The data set contains 18 crystals of two elements. For each, the shear modulus and bulk modulus were calculated with optB88-vdW, using CP2K.

| crystal | structure | shear modulus (GPa) | bulk modulus (GPa) |
|---|---|---|---|
| HfZn | CsCl type | 45 | 114.69 |
| YZn | CsCl type | 32 | 62.29 |
| LaH2 | fluorite | 35 | 70.14 |
| BP | P6_3/mmc | 47 | 71.20 |
| PdGe | Pnma | 43 | 110.26 |
| SnSe2 | CdI2 type | 17 | 31.55 |
| TiB | rock salt | 82 | 173.12 |
| NbP | WC type | 109 | 179.94 |
| CdSe | zinc blende | 13 | 46.49 |
| SiGe | Cm | 55 | 70.96 |
| AlP | rock salt | 51 | 96.72 |
| LiAu2 | CdI2 type | 23 | 94.75 |
| Zr2Pd | I4/mmm | 47 | 127.96 |
| SrCa3 | Cu3Au type | 7 | 15.44 |
| BaB6 | Pm-3m | 130 | 144.41 |
| TaAs | rock salt | 47 | 150.74 |
| ZrZn | CsCl type | 39 | 106.46 |
| NiSi2 | fluorite | 44 | 132.30 |

Within the table, the bulk modulus is highest for NbP, at 179.94 GPa, and lowest for SrCa3, at 15.44 GPa. Crystals with a higher bulk modulus tend to have a higher shear modulus as well, although the relation is not strict.

The tendency does not hold for NiSi2 and SiGe. Although the bulk modulus of NiSi2 is higher (132.30 GPa compared with 70.96 GPa), its shear modulus, 44 GPa, is lower than that of SiGe, 55 GPa. A further exception concerns PdGe and BP. PdGe has the higher bulk modulus (110.26 GPa against 71.20 GPa), yet its shear modulus is lower (43 GPa against 47 GPa).